Below you will find 13 crystals that contain lithium, together with their minimum direct gaps. These numbers were calculated using VASP and HSEsol. These calculations start from crystal structures that had been relaxed with another method, namely PBE. Only the mean atomic mass column was not calculated in this way: it is taken from the formula.

```json
[
  {"crystal": "LiScF4 (R-3m)", "mean atomic mass (u)": 21.31, "minimum direct gap (eV)": 8.3},
  {"crystal": "Li4Br3Cl (Pm-3m)", "mean atomic mass (u)": 37.87, "minimum direct gap (eV)": 6.3},
  {"crystal": "Li2HfWO6 (R3)", "mean atomic mass (u)": 47.22, "minimum direct gap (eV)": 4.4},
  {"crystal": "CsLiCrO4 (F-43m)", "mean atomic mass (u)": 36.55, "minimum direct gap (eV)": 4.2},
  {"crystal": "LiMgN (half-Heusler)", "mean atomic mass (u)": 15.08, "minimum direct gap (eV)": 3.4},
  {"crystal": "Li2GeTeO6 (R3)", "mean atomic mass (u)": 31.01, "minimum direct gap (eV)": 3.2},
  {"crystal": "Li3Sb (Fm-3m)", "mean atomic mass (u)": 35.65, "minimum direct gap (eV)": 3.0},
  {"crystal": "LiNiIO6 (P312)", "mean atomic mass (u)": 32.06, "minimum direct gap (eV)": 2.9},
  {"crystal": "SrLi3AlTe4 (P-43m)", "mean atomic mass (u)": 71.76, "minimum direct gap (eV)": 2.2},
  {"crystal": "BaLi4N2 (I4_1/amd)", "mean atomic mass (u)": 27.59, "minimum direct gap (eV)": 1.9},
  {"crystal": "LiCuHgI4 (P222)", "mean atomic mass (u)": 111.24, "minimum direct gap (eV)": 1.8},
  {"crystal": "Li5ZrP3 (C2/c)", "mean atomic mass (u)": 24.32, "minimum direct gap (eV)": 1.5},
  {"crystal": "Li5TiP3 (C2/c)", "mean atomic mass (u)": 19.50, "minimum direct gap (eV)": 1.5}
]
```

There is no clear link between the mean atomic mass and the minimum direct gap among these crystals.